The table below lists the minimum direct gap and formation energy of 12 crystals of space group Pm, calculated with PBE in Quantum ESPRESSO. For clarity, the mean atomic mass is derived from the formula and is not a calculated result.

| crystal | minimum direct gap (eV) | formation energy (eV/atom) | mean atomic mass (u) |
|---|---|---|---|
| Si5Ge3 | 0.289 | 0.031 | 44.79 |
| V3Bi3N8 | 0.793 | -0.028 | 63.70 |
| GaIn5P6 | 0.471 | -0.258 | 69.14 |
| AlGaIn4P6 | 0.793 | -0.313 | 61.82 |
| Si3Ge2SnN8 | 2.370 | -0.420 | 32.88 |
| MgZn2CdS4 | 1.903 | -0.914 | 49.46 |
| BaSr7Zn4S12 | 2.374 | -1.677 | 58.20 |
| CaZn3O4 | 1.369 | -1.740 | 37.53 |
| Mg3Zn5O8 | 1.568 | -1.854 | 32.99 |
| BaTiSO2 | 1.806 | -2.538 | 49.85 |
| Ta2NbVO10 | 1.706 | -2.596 | 47.55 |
| La2YAlO6 | 3.460 | -3.265 | 48.97 |

On the whole, the formation energy runs against the minimum direct gap: where the minimum direct gap is larger, the formation energy is usually lower. Compare Si3Ge2SnN8 with Mg3Zn5O8. The minimum direct gap is 2.370 eV for Si3Ge2SnN8 and 1.568 eV for Mg3Zn5O8, so it is larger for Si3Ge2SnN8, yet the formation energy of Si3Ge2SnN8, -0.420 eV/atom, is higher than the -1.854 eV/atom of Mg3Zn5O8. A mean formation energy of -2.399 eV/atom is found for the 5 crystals that contain oxygen, compared with -0.511 eV/atom for the remainder. The highest formation energy in the table belongs to Si5Ge3 (0.031 eV/atom), and the lowest to La2YAlO6 (-3.265 eV/atom).